The table lists the lattice parameter a and maximum zone-centre phonon frequency without LO shift of 6 crystals with the zinc-blende structure that contain tellurium, calculated with PBE in VASP.

| crystal | a (Å) | max. phonon at Γ, no LO shift (cm⁻¹) |
|---|---|---|
| PbTe | 7.3350 | 100.33 |
| MgTe | 6.5080 | 230.27 |
| CdTe | 6.6195 | 131.27 |
| BeTe | 5.6680 | 455.11 |
| AgTe | 6.3299 | 132.00 |
| HgTe | 6.6562 | 96.83 |

Of all crystals listed, PbTe has the largest lattice parameter a (7.3350 Å), while BeTe has the smallest lattice parameter a (5.6680 Å). On the whole, the maximum zone-centre phonon frequency without LO shift and the lattice parameter a move in opposite directions, with a higher maximum zone-centre phonon frequency without LO shift mostly matching a smaller lattice parameter a. The tendency does not hold for PbTe and HgTe. Although PbTe has a higher maximum zone-centre phonon frequency without LO shift, 100.33 cm⁻¹ compared with 96.83 cm⁻¹, its lattice parameter a of 7.3350 Å is larger than the 6.6562 Å of HgTe.